# Volume per atom, density and formation energy of crystals of space group Pm-3m, a worked exercise

For this exercise we take 9 crystals of space group Pm-3m and tabulate their volume per atom, density and formation energy. Every value was calculated with PET-OMAD-S, using UPET 0.3.1.

| crystal | volume per atom (Å³) | density (g/cm³) | formation energy (eV/atom) |
|---|---|---|---|
| ScPb3S4 | 23.7 | 7.0 | -0.76 |
| La4Bi3Sb | 35.5 | 7.6 | -0.91 |
| LaY3Se4 | 24.1 | 6.2 | -1.84 |
| K8Se3S | 35.7 | 2.3 | -1.09 |
| La3GaBr3 | 31.8 | 5.4 | -1.47 |
| NbIn3N4 | 12.2 | 8.4 | 0.03 |
| Sc4SN3 | 12.6 | 4.2 | -1.84 |
| YPb3S4 | 24.4 | 7.1 | -0.88 |
| LaPb3S4 | 25.7 | 7.2 | -0.94 |

The density and the formation energy broadly rise together: the crystals with a higher density are, for the most part, those with a higher formation energy. Compare LaY3Se4 with K8Se3S. The density of LaY3Se4 is higher (6.2 g/cm³ against 2.3 g/cm³), while its formation energy is lower (-1.84 eV/atom against -1.09 eV/atom). A further case runs against the trend. For La4Bi3Sb the density is 7.6 g/cm³ and for ScPb3S4 it is 7.0 g/cm³, so La4Bi3Sb has the higher density. Even so, the formation energy of La4Bi3Sb, -0.91 eV/atom, is lower than the -0.76 eV/atom of ScPb3S4. A tidy trend appears in ScPb3S4 -0.76 eV/atom, YPb3S4 -0.88 eV/atom, LaPb3S4 -0.94 eV/atom, where the formation energy goes down with each step down the group.